The change in volume per atom, substitution energy and distance to the site's neighbours below were calculated for 11 lithium-doped crystals with PBEsol, using the unnamed plane-wave code.

```
crystal,crystal structure,defect,change in volume (%),substitution energy (eV),mean distance to neighbours (Å)
GeO2,rutile,"Li-doped, cell of 24 atoms",1.26,5.8,1.9730
BeCdSn2As4,I-42m,"Li-doped, cell of 40 atoms",1.14,0.4,2.4031
Ge3N4,P6_3/m,"Li-doped, cell of 42 atoms",0.91,4.7,1.9015
B,R-3m,"Li-doped, cell of 48 atoms",0.38,3.8,2.0480
Al4CuPt3,R3,"Li-doped, cell of 32 atoms",0.30,-0.3,2.6367
Mg3Zn3SeS5,P3m1,"Li-doped, cell of 36 atoms",-0.09,0.4,2.4495
Ag,P6_3/mmc,"Li-doped, cell of 36 atoms",-0.37,-0.6,2.8481
ScZnAlO4,R3m,"Li-doped, −3% biaxial strain in the (0001) plane, cell of 28 atoms",-0.45,0.7,1.9480
W,bcc,"Li-doped, cell of 32 atoms",-0.60,1.5,2.7336
TiN,rock salt,"Li-doped, cell of 32 atoms",-0.70,1.8,2.1108
In2CoAu2,P3m1,"Li-doped, cell of 30 atoms",-0.77,-0.3,2.7947
```

- The distance to the site's neighbours ranges from 1.9015 Å for Li-doped Ge3N4 to 2.8481 Å for Li-doped Ag.
- On the whole, the distance to the site's neighbours is smaller where the substitution energy is higher.
- Not all crystals follow this. Li-doped W has a higher substitution energy than Li-doped BeCdSn2As4 (1.5 eV against 0.4 eV) but a larger distance to the site's neighbours (2.7336 Å against 2.4031 Å).
- Li-doped B and Li-doped ScZnAlO4 are another exception: Li-doped B has the higher substitution energy (3.8 eV against 0.7 eV), but its distance to the site's neighbours is larger (2.0480 Å against 1.9480 Å).